For each of 6 point defects in crystals that contain oxygen, the table gives density of states near the Fermi level and maximum shift of a host atom. Values are results of PBE calculations carried out with VASP.

| crystal | crystal structure | defect | DOS within 0.4 eV of the Fermi level (states/eV per atom) | max. shift of a host atom (Å) |
|---|---|---|---|---|
| RuBiO3 | R3c | Bi-on-Ru antisite, cell of 30 atoms | 0.474 | 0.42 |
| Ag2O | CdI2 type | O vacancy, cell of 26 atoms | 0.435 | 0.13 |
| GeFe2O4 | spinel | Fe vacancy, cell of 27 atoms | 0.331 | 0.22 |
| ReWO6 | P4/mmm | O vacancy (next to 2 Re), cell of 31 atoms | 0.268 | 0.14 |
| Mg6CdFeO8 | P4/mmm | Fe-on-Mg antisite (site 3 of 3), cell of 32 atoms | 0.184 | 0.15 |
| Sc2CO | P-6m2 | Cu interstitial, cell of 33 atoms | 0.108 | 0.17 |

No clear relation between the density of states near the Fermi level and the maximum shift of a host atom is apparent in this table.